The table below lists the mean nearest-neighbour distance, electron affinity, ionisation energy and band gap of 10 sheets that contain oxygen, as calculated with r2SCAN in VASP.

\begin{tabular}{lrrrrr}
\hline
crystal & form & mean nearest-neighbour distance (Å) & electron affinity (eV) & ionisation energy (eV) & band gap (eV) \\
\hline
Tl2O & parallel, Tl over O & 2.541 & 3.9 & 5.0 & 1.088 \\
SbBrO & single layer & 2.541 & 5.0 & 7.0 & 2.032 \\
BiSbBr2O2 & single layer & 2.526 & 4.9 & 7.0 & 2.099 \\
BiOF & single layer & 2.415 & 2.9 & 7.2 & 4.273 \\
FeClO & single layer & 2.118 & 6.5 & 7.2 & 0.715 \\
CrClO & single layer & 2.096 & 5.0 & 6.5 & 1.515 \\
HfGeO3 & single layer & 2.005 & 2.9 & 6.1 & 3.250 \\
ZrMo2O8 & single layer & 1.783 & 5.5 & 9.2 & 3.702 \\
SbAsO4 & single layer & 1.745 & 2.7 & 7.0 & 4.275 \\
SbPO4 & single layer & 1.608 & 2.0 & 7.0 & 5.022 \\
\hline
\end{tabular}

By and large, the band gap falls as the mean nearest-neighbour distance rises in this table, so that a larger mean nearest-neighbour distance usually means a smaller band gap. Not every pair fits, however. For SbBrO and FeClO the mean nearest-neighbour distance is 2.541 Å and 2.118 Å, and the band gap is 2.032 eV and 0.715 eV, so the larger mean nearest-neighbour distance here goes with the larger band gap.